# Density of states near the Fermi level and work function of films with (110) faces

Using PBE in VASP, we calculated the density of states near the Fermi level and work function of 9 films with (110) faces, and the results are listed below. Before these calculations, the crystal structures were relaxed with PBEsol.

```json
[
  {"crystal": "AlFe(110)", "crystal structure": "CsCl type", "film": "4.0 Å", "DOS within 0.2 eV of the Fermi level (states/eV per atom)": 1.014, "work function (eV)": 4.39},
  {"crystal": "Al6Co4Ni5Ru5(110)", "crystal structure": "–", "film": "10 Å, Co at the surface", "DOS within 0.2 eV of the Fermi level (states/eV per atom)": 0.930, "work function (eV)": 4.94},
  {"crystal": "AlRu(110)", "crystal structure": "CsCl type", "film": "6.3 Å", "DOS within 0.2 eV of the Fermi level (states/eV per atom)": 0.911, "work function (eV)": 4.69},
  {"crystal": "TiAl2Ag(110)", "crystal structure": "P4/mmm", "film": "4.1 Å", "DOS within 0.2 eV of the Fermi level (states/eV per atom)": 0.836, "work function (eV)": 4.04},
  {"crystal": "Al2CoNi(110)", "crystal structure": "P4/mmm", "film": "6.0 Å", "DOS within 0.2 eV of the Fermi level (states/eV per atom)": 0.698, "work function (eV)": 4.81},
  {"crystal": "Sn(110)", "crystal structure": "I4_1/amd", "film": "4.1 Å", "DOS within 0.2 eV of the Fermi level (states/eV per atom)": 0.560, "work function (eV)": 4.43},
  {"crystal": "Ga2In3N5(110)", "crystal structure": "–", "film": "8 Å, Ga at the surface", "DOS within 0.2 eV of the Fermi level (states/eV per atom)": 0.275, "work function (eV)": 5.24},
  {"crystal": "Pt2SiGe(110)", "crystal structure": "P4mm", "film": "7.3 Å", "DOS within 0.2 eV of the Fermi level (states/eV per atom)": 0.272, "work function (eV)": 4.92},
  {"crystal": "InB2N3(110)", "crystal structure": "–", "film": "8 Å, In at the surface", "DOS within 0.2 eV of the Fermi level (states/eV per atom)": 0.259, "work function (eV)": 3.90}
]
```

For density of states near the Fermi level, the extremes are AlFe(110) (1.014 states/eV per atom), with the highest value, and InB2N3(110) (0.259 states/eV per atom), with the lowest value. There is no obvious link between work function and density of states near the Fermi level among these crystals. A similar work function does not guarantee a similar density of states near the Fermi level. For AlFe(110) the values are 4.39 eV and 1.014 states/eV per atom, for Sn(110) they are 4.43 eV and 0.560 states/eV per atom. On average, the density of states near the Fermi level is 0.878 states/eV per atom for the 5 crystals that contain aluminium, and 0.342 states/eV per atom for the others.